Using the unnamed code with PBEsol, we calculated the mean nearest-neighbour distance and density of states near the Fermi level of 7 crystals that contain silicon. The table summarises these values. We should keep in mind that the mean atomic mass comes from the formula alone, not from the calculations.

```
crystal,mean nearest-neighbour distance (Å),mean atomic mass (u),DOS within 0.2 eV of the Fermi level (states/eV per atom)
Ta6Si2Ge (P-62m),2.6182,134.94,0.9
VW2SiGe5 (Cm),2.6151,89.98,0.4
Ni3IrSiGe3 (Pm),2.3441,76.78,0.3
Si2Sn (antifluorite),2.8019,58.29,0.6
ZrHf2TiSi4 (Pm),2.5472,76.05,0.3
NiPdSiGe (Pmn2_1),2.3613,66.46,0.3
Ti3PtSi4 (Amm2),2.5609,56.38,0.6
```

Crystals with a larger mean nearest-neighbour distance mostly have a higher density of states near the Fermi level as well, although this is a tendency rather than a strict rule. An exception appears with VW2SiGe5 and Ti3PtSi4. The density of states near the Fermi level of VW2SiGe5 is lower (0.4 states/eV per atom, against 0.6 states/eV per atom for Ti3PtSi4), even though VW2SiGe5 has the larger mean nearest-neighbour distance (2.6151 Å, against 2.5609 Å). Among these crystals, Si2Sn has the largest mean nearest-neighbour distance, at 2.8019 Å, and Ni3IrSiGe3 the smallest mean nearest-neighbour distance, at 2.3441 Å. ZrHf2TiSi4 and Ti3PtSi4 have nearly the same mean nearest-neighbour distance (2.5472 Å and 2.5609 Å), yet their values of density of states near the Fermi level differ clearly: 0.3 states/eV per atom against 0.6 states/eV per atom. Calculations of this kind do not tell us whether all of these crystals can actually be made. Some of them exist only on paper.